### Table of single layers with computed mean nearest-neighbour distance and energy above the bulk

We computed mean nearest-neighbour distance and energy above the bulk with SevenNet-0+D3(BJ) in SevenNet for 10 single layers, and the table gives the results.

```json
[
  {"crystal": "ZrSnS4", "mean nearest-neighbour distance (Å)": 2.571, "energy above the bulk (J/m²)": 0.345},
  {"crystal": "Cd2PCl", "mean nearest-neighbour distance (Å)": 2.539, "energy above the bulk (J/m²)": 0.235},
  {"crystal": "MoSe2", "mean nearest-neighbour distance (Å)": 2.534, "energy above the bulk (J/m²)": 0.532},
  {"crystal": "PtO2", "mean nearest-neighbour distance (Å)": 2.054, "energy above the bulk (J/m²)": 0.414},
  {"crystal": "ZrHf2Se4S2", "mean nearest-neighbour distance (Å)": 2.596, "energy above the bulk (J/m²)": 0.432},
  {"crystal": "CdCl2", "mean nearest-neighbour distance (Å)": 2.664, "energy above the bulk (J/m²)": 0.181},
  {"crystal": "GaInSeS", "mean nearest-neighbour distance (Å)": 2.507, "energy above the bulk (J/m²)": 0.306},
  {"crystal": "HgSnSe2", "mean nearest-neighbour distance (Å)": 2.693, "energy above the bulk (J/m²)": 0.400},
  {"crystal": "ZrSnSe3S", "mean nearest-neighbour distance (Å)": 2.642, "energy above the bulk (J/m²)": 0.328},
  {"crystal": "Ga2TeSe", "mean nearest-neighbour distance (Å)": 2.496, "energy above the bulk (J/m²)": 0.322}
]
```

Sorting the table by energy above the bulk does not bring the mean nearest-neighbour distance into any clear order. A mean energy above the bulk of 0.387 J/m² holds for the 6 crystals that contain selenium, while the rest average 0.294 J/m². Of all entries, MoSe2 has the highest energy above the bulk, at 0.532 J/m², and CdCl2 the lowest, at 0.181 J/m².